The following table gives the outward shift of the neighbours, gap between filled and empty levels, defect formation energy and maximum shift of a host atom for 8 oxygen vacancies in crystals that contain oxygen. The values are results of PBEsol calculations run in VASP.

| crystal | crystal structure | defect | mean outward shift of neighbours (Å) | gap between filled and empty levels (eV) | defect formation energy (eV) | max. shift of a host atom (Å) |
|---|---|---|---|---|---|---|
| K3TaNb2O9 | Amm2 | O vacancy (site 4 of 5), cell of 29 atoms | 0.18 | 0.000 | 5.4 | 0.25 |
| Fe3PO7 | R3m | O vacancy (3-fold site), cell of 32 atoms | 0.12 | 0.000 | 2.7 | 0.75 |
| MgZnCdO3 | Cmc2_1 | O vacancy (next to 1 Cd, 1 Mg and 2 Zn), cell of 23 atoms | −0.04 | 1.048 | 3.8 | 0.73 |
| AlGaIn2O6 | R3 | O vacancy (next to 1 Al and 1 Ga), cell of 39 atoms | 0.14 | 1.342 | 5.0 | 0.25 |
| BaO2 | Immm | O vacancy, −1.6% biaxial strain in the (100) plane, cell of 23 atoms | −0.49 | 2.197 | 0.8 | 0.49 |
| LiAlO2 | R-3m | O vacancy, −0.75% biaxial strain in the (0001) plane, cell of 27 atoms | 0.01 | 4.222 | 6.9 | 0.05 |
| SiO2 | I-4m2 | O vacancy (site 3 of 3), cell of 29 atoms | −0.26 | 4.839 | 5.8 | 0.26 |
| Li2Si2O5 | Ccc2 | O vacancy (3-fold site), cell of 35 atoms | −0.22 | 4.893 | 5.7 | 0.38 |

Crystals with a larger outward shift of the neighbours tend to have a smaller gap between filled and empty levels, although the relation is not strict. A counterexample is provided by the O vacancy in Li2Si2O5 and the O vacancy in BaO2. The former has the larger outward shift of the neighbours, −0.22 Å as opposed to −0.49 Å, but the larger gap between filled and empty levels, 4.893 eV as opposed to 2.197 eV.

Each defect is taken as neutral. The energies assume that atoms are exchanged with the pure elements.